The calculations cover 14 crystals of space group R-3m. They were run with PBEsol in VASP 6.6.1. The table collects the resulting minimum direct gap, shear modulus, Poisson's ratio and transverse speed of sound.

| crystal | minimum direct gap (eV) | shear modulus (GPa) | Poisson's ratio | transverse speed of sound (km/s) |
|---|---|---|---|---|
| NaHF2 | 7.077 | 10.7 | 0.3604 | 2.226 |
| Ba2CuBrO2 | 2.227 | 14.9 | 0.3548 | 1.738 |
| RbBiTe2 | 1.225 | 15.0 | 0.2684 | 1.578 |
| KLaTe2 | 2.031 | 15.4 | 0.2589 | 1.796 |
| CsInS2 | 1.957 | 22.0 | 0.2965 | 2.114 |
| NaSbSe2 | 0.882 | 23.1 | 0.2554 | 2.159 |
| RbScSe2 | 1.955 | 26.5 | 0.2456 | 2.430 |
| NaAsSe2 | 1.273 | 27.6 | 0.2464 | 2.428 |
| Pb5TeSe4 | 0.276 | 29.6 | 0.2604 | 1.879 |
| Mg6As3P | 0.746 | 34.6 | 0.2360 | 3.444 |
| Mg2TeSe | 1.301 | 37.4 | 0.2303 | 2.846 |
| Ga3InCd2O8 | 1.399 | 54.0 | 0.3488 | 2.848 |
| Zr3Sn3N8 | 1.757 | 75.5 | 0.3279 | 3.389 |
| CdGeN2 | 0.950 | 83.2 | 0.3077 | 3.214 |

Crystals with a higher shear modulus mostly have a higher transverse speed of sound as well. This is a tendency, not a strict rule. Compare KLaTe2 with NaHF2. The shear modulus of KLaTe2 is higher, 15.4 GPa against 10.7 GPa. But the transverse speed of sound of KLaTe2 is lower, 1.796 km/s against 2.226 km/s. Likewise, compare Pb5TeSe4 with NaSbSe2. The shear modulus of Pb5TeSe4 is 29.6 GPa, and that of NaSbSe2 is 23.1 GPa. The higher shear modulus belongs to Pb5TeSe4. The transverse speed of sound of Pb5TeSe4 is nevertheless lower, with 1.879 km/s against 2.159 km/s. CdGeN2 has the highest shear modulus here, 83.2 GPa. NaHF2 has the lowest, 10.7 GPa.